For 10 crystals that contain selenium, elastic constant C13, shear modulus, effective hole mass and minimum optical phonon frequency were calculated with PBEsol, using GPAW. The table gives the results.

```
crystal,structure,C13 (GPa),shear modulus (GPa),hole mass (mₑ),min. optical phonon at Γ (cm⁻¹)
Zn6TeSe3S2,P3m1,39.0,29.17,0.3,30.64
Zn4Te2SeS,P3m1,34.5,26.12,0.2,34.38
MgZnCdSe3,P3m1,36.8,17.99,0.3,37.87
ZnSnSeS,P3m1,9.2,15.19,0.3,38.03
SrAlGaSe4,P4/nbm,17.8,20.58,0.7,47.58
CsKCdSe2,P-4m2,19.3,8.61,1.1,50.28
ZnCdSe2,P-4m2,50.7,20.93,0.2,51.96
CsLiSe,P4/nmm,14.1,12.97,0.9,55.60
Zn2TeSe,P-4m2,46.0,26.22,0.2,59.21
Ca3SeO2,P-3m1,48.8,53.33,0.5,117.41
```

53.33 GPa for Ca3SeO2 is the highest shear modulus listed. The lowest is 8.61 GPa, for CsKCdSe2. Sorting by elastic constant C13 brings out a trend. A higher elastic constant C13 generally means a higher shear modulus. Against the trend, ZnCdSe2 has a higher elastic constant C13 than Zn6TeSe3S2, 50.7 GPa against 39.0 GPa, and a shear modulus that is lower, 20.93 GPa against 29.17 GPa.